### A table of elastic constant C12, formation energy and mean nearest-neighbour distance for crystals that contain oxygen

I calculated the elastic constant C12, formation energy and mean nearest-neighbour distance of 18 crystals that contain oxygen with SevenNet-0+D3(BJ). The program used was SevenNet. The results are collected in the table.

| crystal | C12 (GPa) | formation energy (eV/atom) | mean nearest-neighbour distance (Å) |
|---|---|---|---|
| ZnO (wurtzite) | 122.64 | -1.481 | 1.9892 |
| NbCuO3 (R-3c) | 209.28 | -1.830 | 1.9850 |
| Ba2AgSbO6 (I4/m) | 72.47 | -1.810 | 2.1731 |
| Y4HfSi3O14 (R-3m) | 147.41 | -3.314 | 1.9183 |
| NaZr2BiO6 (P4/mmm) | 77.43 | -2.510 | 2.2258 |
| Mg2Zn2CdO5 (R3m) | 89.97 | -1.864 | 1.9990 |
| NaSn2BiO6 (P4/mmm) | 73.77 | -1.568 | 2.1800 |
| RbKSn2O3 (R-3m) | 20.62 | -1.543 | 2.3337 |
| Lu4P2O3 (P-6m2) | 66.97 | -2.503 | 2.3487 |
| SrCaHf2O6 (P4/mmm) | 81.04 | -3.426 | 2.2147 |
| BaSrZr2O6 (Fm-3m) | 83.91 | -3.326 | 2.2764 |
| ScInO3 (R3m) | 177.16 | -2.613 | 2.0917 |
| La2LuAlO6 (R-3) | 132.13 | -3.531 | 2.0456 |
| ScTaGe2O8 (I-4m2) | 98.62 | -2.425 | 1.8099 |
| MgZnSn2O6 (R3) | 133.08 | -1.937 | 2.0496 |
| NaScTi2O6 (Fm-3m) | 109.60 | -2.795 | 2.0666 |
| Sc4Zr3O12 (R-3) | 155.74 | -3.497 | 2.0705 |
| ScAl2GaO6 (R3) | 165.69 | -2.938 | 1.9022 |

NbCuO3 has an elastic constant C12 of 209.28 GPa. This is the highest elastic constant C12 in the table. RbKSn2O3 has the lowest elastic constant C12, at 20.62 GPa. The elastic constant C12 and the mean nearest-neighbour distance seem to move in opposite directions. There may be exceptions to this. Comparing ScInO3 and ScTaGe2O8 shows an exception. The elastic constant C12 is higher for ScInO3 (177.16 GPa) than for ScTaGe2O8 (98.62 GPa). The mean nearest-neighbour distance, however, is larger for ScInO3 (2.0917 Å) than for ScTaGe2O8 (1.8099 Å). The tendency also fails for BaSrZr2O6 and Ba2AgSbO6. BaSrZr2O6 has an elastic constant C12 of 83.91 GPa, while Ba2AgSbO6 has 72.47 GPa. So BaSrZr2O6 has the higher elastic constant C12. Its mean nearest-neighbour distance is larger, though, with 2.2764 Å against 2.1731 Å for Ba2AgSbO6. The 3 crystals that contain tin have a mean elastic constant C12 of 75.82 GPa. The other crystals have a mean elastic constant C12 of 119.34 GPa.